Below are minimum direct gaps for 10 crystals of space group Fd-3m that contain oxygen. These are calculated values, obtained with PBEsol in CP2K 2026.2. All structures had first been relaxed using r2SCAN. Mean atomic mass comes from the chemical formula, not from the calculations.

```
crystal,minimum direct gap (eV),mean atomic mass (u)
Sc2Ti2O7,2.3,27
Sc2Zr2O7,1.8,35
Sc2Sn2O7,3.0,40
LiTaO3,3.3,47
NaTaO3,3.3,50
Lu2Ti2O7,2.6,51
Sc2Hf2O7,2.4,51
KTaO3,3.8,54
Lu2Hf2O7,2.8,74
TaTlO3,1.1,87
```

Knowing the mean atomic mass of a crystal here says little about its minimum direct gap.